# Computed volume per atom and maximum zone-centre phonon frequency without LO shift for a set of crystals that contain silver

For 6 crystals that contain silver, the volume per atom and maximum zone-centre phonon frequency without LO shift were calculated with PBEsol+U in VASP. The values are given below. The mean atomic mass requires no calculation beyond the formula.

\begin{tabular}{lrrrr}
\hline
crystal & structure & volume per atom (Å³) & max. phonon at Γ, no LO shift (cm⁻¹) & mean atomic mass (u) \\
\hline
LiAg & CsCl type & 14.9 & 343.8 & 57.41 \\
ScAg & CsCl type & 19.4 & 167.1 & 76.41 \\
CuAgSe & Cmcm & 19.2 & 228.9 & 83.46 \\
CdAg & CsCl type & 18.2 & 138.7 & 110.14 \\
LaAg & CsCl type & 26.4 & 104.0 & 123.39 \\
GdAg & CsCl type & 23.5 & 109.7 & 132.56 \\
\hline
\end{tabular}

LaAg has the largest volume per atom (26.4 Å³) and LiAg the smallest volume per atom (14.9 Å³). Where the volume per atom is larger, the maximum zone-centre phonon frequency without LO shift is mostly lower. Against the tendency, the maximum zone-centre phonon frequency without LO shift of ScAg is higher than that of CdAg (167.1 cm⁻¹ against 138.7 cm⁻¹), although ScAg has the larger volume per atom (19.4 Å³ against 18.2 Å³).